# Density of states near the Fermi level, mean nearest-neighbour distance, density and lattice parameter c for a set of crystals of space group P2/m that contain tin

Using CP2K 2026.2 and PBEsol, we calculated the density of states near the Fermi level, mean nearest-neighbour distance, density and lattice parameter c of 7 crystals of space group P2/m that contain tin, and the table that follows lists them for each crystal. These results do not establish that every crystal listed can be made, and some of them exist only on paper.

```
crystal     DOS within 0.2 eV of the Fermi level (states/eV per atom)  mean nearest-neighbour distance (Å)  density (g/cm³)  c (Å)
CoNiAu2Sn4                                                      0.510                               2.6367            10.36  7.205
InCuAu2Sn4                                                      0.426                               2.7513             9.12  8.084
NiAu3Sn4                                                        0.410                               2.7019            10.78  7.463
PdSnTe2S2                                                       0.293                               2.6144             6.32  6.694
CoAu3Sn4                                                        0.580                               2.6757            10.87  7.517
Au3PdSn4                                                        0.353                               2.7981            10.80  7.477
CuAu3Sn4                                                        0.335                               2.7506            10.50  7.558
```

If you plot the mean nearest-neighbour distance against the lattice parameter c, most points follow a rising trend, so a larger lattice parameter c usually means a larger mean nearest-neighbour distance. Not every pair follows the trend. Compare CuAu3Sn4 and Au3PdSn4: the lattice parameter c is 7.558 Å for CuAu3Sn4 and 7.477 Å for Au3PdSn4, while the mean nearest-neighbour distance is 2.7506 Å and 2.7981 Å, so here the mean nearest-neighbour distance is smaller for the crystal whose lattice parameter c is larger. The lattice parameter c ranges from 6.694 Å for PdSnTe2S2 up to 8.084 Å for InCuAu2Sn4.